### Maximum atomic spin moments for a set of crystals of space group P-3m1

Listed here are maximum atomic spin moments for 8 crystals of space group P-3m1. They were obtained from calculations with Quantum ESPRESSO 7.5 at the r2SCAN level. The crystal structures had been relaxed with PBE before these calculations. The column of mean atomic mass is included for reference and is determined by composition alone.

| crystal | max. spin moment of an atom (μB) | mean atomic mass (u) |
|---|---|---|
| Ba2ZrVS6 | 0.0 | 60.92 |
| LaYTi2O6 | 0.1 | 41.95 |
| Ba2TiVS6 | 0.8 | 56.58 |
| Sr2ZrVS6 | 1.0 | 50.98 |
| CoRu | 2.0 | 80.00 |
| Na2CoNiO4 | 2.6 | 28.45 |
| FePt5 | 3.4 | 171.87 |
| Na2FeCoO4 | 4.0 | 28.09 |

The maximum atomic spin moment ranges from 0.0 μB for Ba2ZrVS6 to 4.0 μB for Na2FeCoO4. The mean atomic mass and the maximum atomic spin moment show no consistent trend with respect to each other here. A mean maximum atomic spin moment of 0.6 μB is found for the 3 crystals that contain sulfur, and one of 2.4 μB for the rest.